The densities reported here for 16 crystals of space group I4/mmm are calculated values. I obtained them with BLYP+D3(BJ), as implemented in VASP, and list them in the table. The mean atomic mass is given for reference and comes from the chemical formula, not from any calculation.

| crystal | density (g/cm³) | mean atomic mass (u) |
|---|---|---|
| HfH3 | 11.1 | 45.4 |
| WSi2 | 10.0 | 80.0 |
| Cu | 9.4 | 63.5 |
| Sb | 7.4 | 121.8 |
| Sn | 7.2 | 118.7 |
| In | 7.1 | 114.8 |
| TlF | 6.8 | 111.7 |
| Ga | 6.2 | 69.7 |
| BaNi2P2 | 5.8 | 63.3 |
| CsAuBr3 | 5.5 | 113.9 |
| BaO2 | 5.4 | 56.4 |
| Ge | 5.1 | 72.6 |
| TiH2 | 4.1 | 16.6 |
| Cs | 2.1 | 132.9 |
| SiO2 | 1.9 | 20.0 |
| Rb | 1.8 | 85.5 |

The density ranges from 1.8 g/cm³ for Rb to 11.1 g/cm³ for HfH3. The mean atomic masses and densities in the table do not vary together in any evident manner.